Calculated formation energy, mean nearest-neighbour distance and density for crystals of space group Pmm2

This entry gives formation energy, mean nearest-neighbour distance and density for 8 crystals of space group Pmm2. The values come from PBE calculations in GPAW. Mean atomic mass does not depend on the calculations. The formula fixes it.

```
crystal,mean atomic mass (u),formation energy (eV/atom),mean nearest-neighbour distance (Å),density (g/cm³)
Ba2TiSnO6,53.7,-2.616,2.15,6.38
SnHClO,42.8,-0.948,1.81,3.90
Ti2Mo2CN3,42.7,-0.831,2.12,7.12
VCrW2N4,65.8,-0.460,2.11,11.65
HfTi3Si2Ge2,65.4,-0.453,2.64,6.66
Ga2Cd3Pt3,132.7,-0.256,2.63,11.89
Fe3Pd5,87.5,-0.060,2.65,10.14
Co2NiCu,60.0,0.093,2.49,8.89
```

A higher formation energy mostly goes with a larger mean nearest-neighbour distance in this table. An example that breaks the trend is VCrW2N4, whose formation energy of -0.460 eV/atom is higher than the -2.616 eV/atom of Ba2TiSnO6, but whose mean nearest-neighbour distance of 2.11 Å is smaller than the 2.15 Å of Ba2TiSnO6.